Maximum shift of a host atom, outward shift of the neighbours and density of states near the Fermi level across point defects in crystals that contain hafnium

For 14 point defects in crystals that contain hafnium, the maximum shift of a host atom, outward shift of the neighbours and density of states near the Fermi level were computed at the PBEsol level with VASP. The table gives the results.

| crystal | crystal structure | defect | max. shift of a host atom (Å) | mean outward shift of neighbours (Å) | DOS within 0.4 eV of the Fermi level (states/eV per atom) |
|---|---|---|---|---|---|
| HfTi3Si4 | Pm | Si vacancy (site 3 of 4), cell of 31 atoms | 0.1 | −0.01 | 0.5 |
| HfTiNb2Si4 | R3m | Nb vacancy (site 1 of 2), cell of 31 atoms | 0.3 | −0.25 | 0.5 |
| HfCo2Si2 | I4/mmm | Hf vacancy, cell of 24 atoms | 0.1 | 0.00 | 0.5 |
| HfTaSi2 | P4/mmm | Hf-on-Ta antisite, cell of 32 atoms | 0.0 | 0.04 | 0.5 |
| HfTiNb2N4 | Pmm2 | N vacancy (next to 2 Hf, 2 Nb and 2 Ti), cell of 31 atoms | 0.1 | 0.03 | 0.4 |
| HfTi4N5 | C2/m | N vacancy (next to 1 Hf and 5 Ti), cell of 29 atoms | 0.1 | 0.07 | 0.4 |
| HfTi2WO8 | Cmm2 | Hf-on-Ti antisite (site 1 of 2), cell of 24 atoms | 0.1 | 0.05 | 0.4 |
| HfTiN2 | P2/m | N vacancy (site 2 of 4), cell of 23 atoms | 0.1 | 0.06 | 0.4 |
| ZrHfTiN3 | P3m1 | Zr vacancy, cell of 23 atoms | 0.1 | 0.05 | 0.3 |
| HfTa2C3 | P2/m | C vacancy (site 3 of 4), cell of 23 atoms | 0.1 | 0.05 | 0.3 |
| Hf5CN4 | Immm | N vacancy (site 2 of 2), cell of 29 atoms | 0.1 | 0.05 | 0.3 |
| Zr4Hf2CN5 | P3m1 | Zr vacancy (site 4 of 4), cell of 35 atoms | 0.1 | 0.08 | 0.3 |
| ZrHf4N5 | R-3m | Hf vacancy (site 1 of 2), cell of 39 atoms | 0.1 | 0.09 | 0.3 |
| HfTiV2O8 | Cmm2 | V vacancy (site 2 of 2), cell of 23 atoms | 0.8 | 0.21 | 0.1 |

At the top of the outward shift of the neighbours range stands the V vacancy in HfTiV2O8 with 0.21 Å. At the bottom stands the Nb vacancy in HfTiNb2Si4 with −0.25 Å. Crystals with a larger outward shift of the neighbours mostly have a lower density of states near the Fermi level. The N vacancy in HfTi4N5 and the Zr vacancy in ZrHfTiN3 go against this tendency. The N vacancy in HfTi4N5 has the larger outward shift of the neighbours (0.07 Å against 0.05 Å), yet its density of states near the Fermi level, 0.4 states/eV per atom, is higher than that of the Zr vacancy in ZrHfTiN3, 0.3 states/eV per atom. The mean outward shift of the neighbours is −0.06 Å for the 4 crystals that contain silicon and 0.07 Å for the remaining ones.